# Band gap and maximum atomic spin moment for a set of single layers

All entries are calculated values: the band gap and maximum atomic spin moment of 7 single layers, computed with PBEsol using FLEUR. The crystal structures used here had previously been relaxed with r2SCAN.

```
crystal     band gap (eV)  max. spin moment of an atom (μB)
MnBi2Te4            0.710                              4.36
MnBrO               0.000                              3.54
Cr2IBr3Cl2          1.380                              2.82
Cr2Br3Cl3           1.528                              2.80
Zn3CoBr8            0.337                              2.47
Zn3NiBr8            0.977                              1.40
CuF2                0.000                              0.00
```

A comparison of the maximum atomic spin moment and band gap columns reveals no consistent trend.